The table below lists the longitudinal speed of sound, effective electron mass, effective hole mass and lattice parameter c of 11 crystals of space group C2, calculated with r2SCAN in VASP. Whether every crystal listed here can actually be made is not something these calculations establish. Some of them exist only on paper.

```
crystal,longitudinal speed of sound (km/s),electron mass (mₑ),hole mass (mₑ),c (Å)
Al3GaOs2,5.939,0.5,0.2,4.982
Si2CO6,7.839,0.5,2.8,5.081
Al2Ag2SO3,5.082,0.3,1.9,5.557
Cd2Ge2AsP3,4.991,0.1,0.2,5.836
Cs2AlGaS4,2.942,0.4,2.1,5.839
Cd2Sn2AsP3,4.550,0.1,0.1,5.999
Mg2Ge2SbAs2P,4.854,0.1,0.2,6.044
Cd2Si2SbAs3,4.548,0.1,0.1,6.068
Cd2Si2Sb3As,4.190,0.1,0.1,6.215
In2Ag2TeSe3,3.415,0.1,0.2,6.273
In2Ag2Te3Se,3.285,0.1,0.2,6.405
```

Longitudinal speed of sound ranges from 2.942 km/s for Cs2AlGaS4 up to 7.839 km/s for Si2CO6. Crystals with a higher longitudinal speed of sound mostly have a smaller lattice parameter c, though not in every case. Against the tendency, Cd2Si2SbAs3 shows a higher longitudinal speed of sound than Cs2AlGaS4 (4.548 km/s vs. 2.942 km/s), while its lattice parameter c is larger (6.068 Å vs. 5.839 Å).